This table gives calculated values of the distance to the site's neighbours and change in volume per atom for 15 point defects in crystals that contain zinc. All values come from PET-OMat-S calculations run in UPET.

```
crystal     crystal structure                                             defect  mean distance to neighbours (Å)  change in volume (%)
Zn3Hg2Se5                 R3m                         Ga-doped, cell of 30 atoms                            2.519                  0.67
LiZnSb                 P4/nmm  12.5% Ge, +0.5% biaxial strain in the (100) plane                            2.731                 -2.03
ZnTe                   P6_422                                           16.7% As                            2.501                 -3.85
HfZn2             cubic Laves                         Zr-doped, cell of 24 atoms                            3.088                  0.34
Zn2SeS                   P3m1                                            16.7% P                            2.404                 -1.03
Zn2Ag                P6_3/mmc                                           12.5% Ga                            2.618                  1.54
Mg3Zn2O5                 Immm                          B-doped, cell of 50 atoms                            1.893                  0.18
MgZnO2                   C2/m                         Ag-doped, cell of 36 atoms                            2.303                  1.88
ZnFe2Ni3               P4/mmm                                           8.33% Pt                            2.614                  2.12
MgZn4BeSe6               P3m1                         Ag-doped, cell of 36 atoms                            2.606                  0.91
Mg2ZnO3                 P-3m1                         Bi-doped, cell of 48 atoms                            2.317                  4.73
ZnCdTe2                  P3m1   25% Li, −0.5% biaxial strain in the (0001) plane                            2.719                 -0.67
TiZnO3                    R3c                          V-doped, cell of 40 atoms                            1.887                 -0.36
ZnHg4Se5                  R3m                                           8.33% Au                            2.597                 -1.20
ZnS                       R3m                                           8.33% Ga                            2.379                  0.84
```

For these crystals, knowing the distance to the site's neighbours tells you little about the change in volume per atom. Ga-doped Zn3Hg2Se5 (distance to the site's neighbours 2.519 Å, change in volume per atom 0.67 %) and ZnTe with 16.7% As (distance to the site's neighbours 2.501 Å, change in volume per atom -3.85 %) show that two crystals with nearly equal distance to the site's neighbours can differ clearly in change in volume per atom.